### Films that contain sulfur: ionisation energy and band gap

Let's start with the table. It has 7 films that contain sulfur, and the ionisation energy and band gap for each come from calculations with PW91 in SIESTA 5.4.2.

```
crystal         crystal structure                     film  ionisation energy (eV)  band gap (eV)
Mg2TeS(11-20)                   –    9 Å, S at the surface                     6.0           2.75
ZnS(10-10)                      –   10 Å, S at the surface                     6.1           2.49
Lu2Sc2SO5(001)                  –   12 Å, S at the surface                     5.6           1.59
ZnS2(001)                    Pa-3                    9.0 Å                     5.2           1.43
Zn3TeS2(10-10)                  –  10 Å, Te at the surface                     4.2           0.89
CuSbS2(100)                  Pnma                    9.2 Å                     4.6           0.41
Cd2SeS(11-20)                R-3m                    8.0 Å                     5.1           0.29
```

Among these crystals, Mg2TeS(11-20) has the largest band gap, 2.75 eV, while Cd2SeS(11-20) has the smallest, 0.29 eV. So band gap and ionisation energy tend to rise together, and a larger band gap generally means a higher ionisation energy. Against the trend, Zn3TeS2(10-10) has a larger band gap than Cd2SeS(11-20), 0.89 eV against 0.29 eV, and an ionisation energy that is lower, 4.2 eV against 5.1 eV.